# Calculated formation energy, volume per atom and density across crystals that contain antimony

We run Quantum ESPRESSO with rev-vdW-DF2 on 9 crystals that contain antimony and report their calculated formation energy, volume per atom and density in the table. We derive the mean atomic mass from the formula, not from the calculations.

```
crystal     structure  mean atomic mass (u)  formation energy (eV/atom)  volume per atom (Å³)  density (g/cm³)
SbI3              R-3                   126                      -0.651                 41.60              5.0
GeSnSb4Te8       P2/m                   121                      -0.142                 32.08              6.3
CdGeSb2Te5       P3m1                   119                      -0.153                 30.35              6.5
GaGe2SbSe5       P3m1                    81                      -0.294                 23.50              5.7
GeSb4S4         P-3m1                    76                      -0.249                 24.97              5.1
Ge2Sb2S5        P-3m1                    61                      -0.350                 22.36              4.5
BSbN2           P-62m                    40                       0.364                 12.37              5.4
B2SbN3           R-3c                    31                      -0.225                 10.93              4.7
B6SbN5          P-6m2                    21                       0.655                 11.64              3.1
```

Where the volume per atom is larger, the mean atomic mass is usually higher too. An exception is GeSb4S4, whose volume per atom of 24.97 Å³ is larger than that of GaGe2SbSe5 (23.50 Å³), while its mean atomic mass, 76 u, is lower than that of GaGe2SbSe5, 81 u. The volume per atom reaches its maximum for SbI3 (41.60 Å³) and its minimum for B2SbN3 (10.93 Å³).

Some of these crystals exist only on paper, and calculations like these do not reveal whether every one of them can be made.